What follows is a table of formation energy, Young's modulus and minimum optical phonon frequency for 12 crystals of space group P2_1/m, computed with PBEsol in VASP 6.6.1.

| crystal | formation energy (eV/atom) | Young's modulus (GPa) | min. optical phonon at Γ (cm⁻¹) |
|---|---|---|---|
| HfTiSe4 | −1.13 | 82.50 | 40 |
| TiSnO3 | −2.40 | 70.36 | 49 |
| Ni2SiGe | −0.48 | 200.41 | 127 |
| MgSb2 | −0.10 | 44.56 | 48 |
| TaNb | −0.01 | 151.04 | 92 |
| NaHO | −1.37 | 38.65 | −372 |
| Si2PbN4 | −0.38 | 130.32 | 16 |
| LuYO3 | −3.71 | 134.09 | 91 |
| Si2SnN4 | −0.70 | 178.74 | 91 |
| ZrInAgTe3 | −0.50 | 47.42 | 32 |
| NaClO3 | −0.77 | 18.57 | 32 |
| Ge2SnN4 | −0.04 | 150.01 | 76 |

The minimum optical phonon frequency ranges from −372 cm⁻¹ for NaHO up to 127 cm⁻¹ for Ni2SiGe. As a rough guide, the crystals whose Young's modulus is higher are mostly also the ones whose minimum optical phonon frequency is higher. The tendency does not hold for Si2PbN4 and MgSb2. Although Si2PbN4 has a higher Young's modulus (130.32 GPa against 44.56 GPa), its minimum optical phonon frequency (16 cm⁻¹) is lower than that of MgSb2 (48 cm⁻¹). Among the 4 crystals that contain oxygen, the minimum optical phonon frequency averages −50 cm⁻¹, while the other crystals average 65 cm⁻¹. One point about the table: the negative entries are imaginary frequencies, written with a minus sign. If any are present, the structure is not stable in its current form.